# Calculated mean nearest-neighbour distance and formation energy of crystals that contain lanthanum

For 11 crystals that contain lanthanum, mean nearest-neighbour distance and formation energy were calculated with PBEsol using VASP 6.6.1. The results are given below.

```
crystal,mean nearest-neighbour distance (Å),formation energy (eV/atom)
KLaBi (Imm2),3.351,-0.403
LaTaCd2N4 (I-4m2),2.207,-0.491
LaYSn6 (Fm-3m),3.317,-0.580
La2BiSb3 (Aem2),3.098,-0.844
La6In8ICl (I4/m),2.972,-0.873
LaYP2 (P4/mmm),2.895,-1.573
LaAuO2 (Pnnm),2.112,-2.119
La2VCuO6 (P4/mmm),2.041,-2.647
Ba2La2MnO6 (I4/mmm),2.262,-2.706
LaScTi2O6 (Cm),2.011,-3.154
La3TiAl2O9 (Cmmm),2.036,-3.383
```

KLaBi has the highest formation energy, at −0.403 eV/atom. La3TiAl2O9 has the lowest, at −3.383 eV/atom. Where the mean nearest-neighbour distance is larger, the formation energy is usually higher too.

The tendency does not hold for La6In8ICl compared with LaTaCd2N4. With mean nearest-neighbour distance values of 2.972 Å and 2.207 Å, their formation energies are −0.873 eV/atom and −0.491 eV/atom, so the formation energy of La6In8ICl is lower. The 5 crystals that contain oxygen have a mean formation energy of −2.802 eV/atom. For the others the mean is −0.794 eV/atom.